## Band gap, effective hole mass and mean nearest-neighbour distance for a set of crystals of space group C2

The table lists the band gap, effective hole mass and mean nearest-neighbour distance of 9 crystals of space group C2. All values were calculated with PBE in VASP 6.6.1.

| crystal | band gap (eV) | hole mass (mₑ) | mean nearest-neighbour distance (Å) |
|---|---|---|---|
| CdSi2PbO7 | 1.09 | 1.7 | 1.75 |
| HfAg4SnPb2Se8 | 0.69 | 0.7 | 2.65 |
| CdGe2SnO7 | 1.69 | 2.7 | 1.84 |
| Ag6TeSI2 | 0.38 | 0.8 | 2.69 |
| ZnGa4HgS8 | 1.64 | 0.5 | 2.34 |
| CsCrP2Se7 | 0.76 | 3.5 | 2.40 |
| MgTi2Hg3Se8 | 0.56 | 1.1 | 2.49 |
| LaTa2AlS8 | 0.85 | 0.5 | 2.39 |
| Si2SeS3 | 2.87 | 1.3 | 2.18 |

A larger band gap usually goes with a smaller mean nearest-neighbour distance here. This is a tendency, not a strict rule. Si2SeS3 has a larger band gap than CdSi2PbO7, at 2.87 eV against 1.09 eV. Yet its mean nearest-neighbour distance is larger, at 2.18 Å against 1.75 Å. The mean nearest-neighbour distance ranges from 1.75 Å for CdSi2PbO7 to 2.69 Å for Ag6TeSI2.